Let me start with what is in the table: 14 crystals that contain yttrium and their Young's modulus, Debye temperature, Poisson's ratio and longitudinal speed of sound, each value from a UPET calculation with PET-OMAD-S.

| crystal | structure | Young's modulus (GPa) | elastic Debye temperature (K) | Poisson's ratio | longitudinal speed of sound (km/s) |
|---|---|---|---|---|---|
| YScIn2N4 | R-3m | 229 | 512.1 | 0.28 | 6.53 |
| Y3ZrB8 | P6/mmm | 363 | 788.4 | 0.14 | 8.37 |
| YZrN2 | R-3m | 342 | 645.2 | 0.20 | 7.52 |
| YB2 | P6/mmm | 321 | 745.6 | 0.15 | 8.11 |
| Na2CaYCuS4 | P-42m | 41 | 269.4 | 0.37 | 5.09 |
| YSc3InN5 | Imm2 | 303 | 674.1 | 0.23 | 7.89 |
| Y3ScNi4Bi4 | P-43m | 132 | 289.2 | 0.24 | 4.17 |
| Li2YSbTe4 | P2/m | 57 | 224.5 | 0.22 | 3.44 |
| Y3ZnTl2 | P-3m1 | 62 | 192.1 | 0.33 | 3.33 |
| Y3Mg2Tl | P-3m1 | 53 | 215.1 | 0.31 | 3.66 |
| YSc3Ag4 | Im-3m | 79 | 258.0 | 0.33 | 4.22 |
| LaY | P4/mmm | 29 | 142.8 | 0.34 | 2.78 |
| Y2Al3Ga3N8 | Pm | 254 | 652.6 | 0.23 | 7.66 |
| YMg | CsCl type | 55 | 273.4 | 0.28 | 4.42 |

Broadly, crystals with a higher Young's modulus have a lower Poisson's ratio, though not every pair follows this. Take YScIn2N4 and Li2YSbTe4, though. The Young's modulus of YScIn2N4 is higher, 229 GPa to 57 GPa, but its Poisson's ratio, at 0.28, is higher than the 0.22 of Li2YSbTe4. Of all the crystals here, Na2CaYCuS4 gives the highest Poisson's ratio, 0.37, and Y3ZrB8 the lowest Poisson's ratio, 0.14.